For 14 crystals of space group R-3m we calculated the maximum zone-centre phonon frequency without LO shift, density, elastic constant C12 and Young's modulus with PET-OMat-S, using UPET. The results are collected in the table below.

```
crystal     max. phonon at Γ, no LO shift (cm⁻¹)  density (g/cm³)  C12 (GPa)  Young's modulus (GPa)
ZrTaC2                                     674.5            10.21        133                  449.6
TaAgN2                                     706.2             9.61         84                  138.6
ZrTaGe2                                    243.6             8.97         80                  115.2
Al4NiRhRu2                                 344.9             7.46        114                  274.2
Y4MgScOs2                                  253.0             7.44         66                   46.6
Ge2Pb3Te5                                  155.3             7.31         22                   60.9
Al2Ni2Ag                                   325.8             6.70        110                  121.7
Cd4SnSe5                                   157.3             6.51         38                   64.7
Sb                                         148.8             6.31         30                   50.3
SrGaAg2                                    154.1             6.15         44                   43.9
Al3Co2Ni2                                  370.1             6.05        114                  164.0
SiGe5N8                                    808.6             6.02        104                  417.7
Li4AsCl                                    445.5             1.95         13                   32.0
NaN3                                      2235.5             1.78          8                   21.6
```

In most rows, a higher elastic constant C12 is paired with a higher Young's modulus. Treat this as a tendency, not a rule. A counterexample: SrGaAg2 (elastic constant C12 44 GPa, Young's modulus 43.9 GPa) and Ge2Pb3Te5 (elastic constant C12 22 GPa, Young's modulus 60.9 GPa). The elastic constant C12 of SrGaAg2 is higher, yet its Young's modulus is lower. The highest Young's modulus in the table belongs to ZrTaC2, and the lowest Young's modulus belongs to NaN3.